On the band gap and formation energy of crystals of space group Cmcm

For 12 crystals of space group Cmcm, band gap and formation energy were calculated with r2SCAN in VASP and are tabulated below.

<table>
<tr><th>crystal</th><th>band gap (eV)</th><th>formation energy (eV/atom)</th></tr>
<tr><td>CaTiO3</td><td>2.56</td><td>−3.477</td></tr>
<tr><td>CsLuCdTe3</td><td>1.91</td><td>−1.253</td></tr>
<tr><td>ThCuAgS3</td><td>2.06</td><td>−1.179</td></tr>
<tr><td>NaNbO3</td><td>2.23</td><td>−2.790</td></tr>
<tr><td>NbCrO4</td><td>1.97</td><td>−2.616</td></tr>
<tr><td>Al3NiCuRh</td><td>0.00</td><td>−0.518</td></tr>
<tr><td>Th3Tl5</td><td>0.00</td><td>−0.260</td></tr>
<tr><td>ZrGe2</td><td>0.00</td><td>−0.631</td></tr>
<tr><td>Al3SbAs2</td><td>0.00</td><td>−0.181</td></tr>
<tr><td>Na9Sn4</td><td>0.00</td><td>−0.250</td></tr>
<tr><td>AgCl</td><td>0.96</td><td>−0.593</td></tr>
<tr><td>TiGe2</td><td>0.00</td><td>−0.411</td></tr>
</table>

Of all entries, Al3SbAs2 has the highest formation energy, at −0.181 eV/atom, and CaTiO3 the lowest, at −3.477 eV/atom. A higher formation energy mostly goes with a smaller band gap. An exception: ThCuAgS3 has the higher formation energy (−1.179 eV/atom against −1.253 eV/atom for CsLuCdTe3) but a larger band gap (2.06 eV against 1.91 eV). Such calculations do not establish that each crystal can be made, and some of them exist only on paper.